# Quasiparticle mass enhancement and maximum lasting d-shell moment for a set of crystals that contain arsenic

This table holds calculated values of the quasiparticle mass enhancement and maximum lasting d-shell moment for 9 crystals that contain arsenic, obtained with PBEsol+DMFT in w2dynamics. For the structures, we rely on a prior relaxation with r2SCAN. The calculations assume a paramagnet at 600 K. The mean atomic mass is given by the formula and is not a calculated result.

```
crystal       structure  mass enhancement  max. lasting moment of a d shell (μB)  mean atomic mass (u)
Fe3As             Pm-3n              4.41                                   1.84                 60.61
TiVAs            P4/nmm              1.34                                   0.26                 57.91
BaNi2As2         I4/mmm              1.25                                   0.07                 80.91
Nb6As5P           P-62m              1.10                                   0.00                 80.25
NbMoAs4            P2/c              1.10                                   0.12                 81.42
Ta2V2Si4AsP3       I4mm              1.10                                   0.08                 62.00
TaVSi2AsP          P4mm              1.09                                   0.09                 65.66
TaWMoAs3             R3              1.06                                   0.15                114.25
NbAs2              C2/m              1.06                                   0.00                 80.92
```

Crystals with a higher mean atomic mass tend to have a smaller quasiparticle mass enhancement, though the relation is not strict. The tendency does not hold for BaNi2As2 and Ta2V2Si4AsP3. With 80.91 u against 62.00 u, BaNi2As2 has the higher mean atomic mass, yet its quasiparticle mass enhancement is larger: 1.25 against 1.10. Likewise, NbMoAs4 has a higher mean atomic mass than TaVSi2AsP (81.42 u versus 65.66 u) and still has a quasiparticle mass enhancement that is larger, with 1.10 against 1.09.